### Data for crystals that contain nickel: Debye temperature, bulk modulus and density

Below are 11 crystals that contain nickel with their Debye temperature, bulk modulus and density. All values are calculated, with HISS in the unnamed code.

| crystal | structure | elastic Debye temperature (K) | bulk modulus (GPa) | density (g/cm³) |
|---|---|---|---|---|
| Sr2NiCuP2 | P-6m2 | 361 | 78.35 | 4.9 |
| NiSi2 | fluorite | 494 | 175.95 | 5.0 |
| Sr2NiCuAs2 | P-6m2 | 305 | 68.75 | 5.7 |
| Sr2NiCuSb2 | P-6m2 | 250 | 56.55 | 5.8 |
| TiNiGe | half-Heusler | 519 | 175.31 | 6.9 |
| NiGe2 | fluorite | 309 | 128.61 | 7.5 |
| Ti4Ni3PtGe4 | P-43m | 459 | 176.38 | 7.8 |
| Ti2NiPtGe2 | P-4m2 | 418 | 178.01 | 8.6 |
| Ti4NiPt3Ge4 | P-43m | 384 | 180.65 | 9.4 |
| NiMo3 | Pm-3n | 468 | 291.35 | 10.3 |
| NiCuPd4Sn2 | Pmmm | 300 | 157.90 | 10.9 |

Crystals with a higher Debye temperature mostly have a higher bulk modulus as well. I note TiNiGe and Ti4NiPt3Ge4 as one departure from the rule. The Debye temperature of TiNiGe (519 K) is higher than that of Ti4NiPt3Ge4 (384 K), and still its bulk modulus, 175.31 GPa, is lower than 180.65 GPa.